The following table summarizes the density, formation energy and volume per atom of 12 crystals of space group Pmm2, as calculated with UPET 0.3.1 at the PET-OMat-S level.

```
crystal     density (g/cm³)  formation energy (eV/atom)  volume per atom (Å³)
FeCoNi                 8.68                        0.02                  11.1
CoNi6Pt               10.94                       -0.01                  11.5
Ga4BiAs3               5.68                       -0.20                  26.1
Ga4As3P                4.82                       -0.35                  23.0
Hf5Ta3Si8             10.05                       -0.36                  17.1
AlGaAsN                4.65                       -0.37                  16.6
ZrTiTa2Si4             7.83                       -0.38                  16.2
Pt2SiGe               11.80                       -0.42                  17.3
Mg3Al2Pd3              5.61                       -0.48                  16.5
TiTaAl4Co6             7.66                       -0.51                  12.5
TaNbAs2                9.92                       -0.59                  17.7
VMo3P4                 6.77                       -0.71                  14.2
```

Within this set, the volume per atom and the density appear to be unrelated. In g/cm³, the density equals the mean atomic mass, expressed in u, over the volume per atom, expressed in Å³, times 1.6605.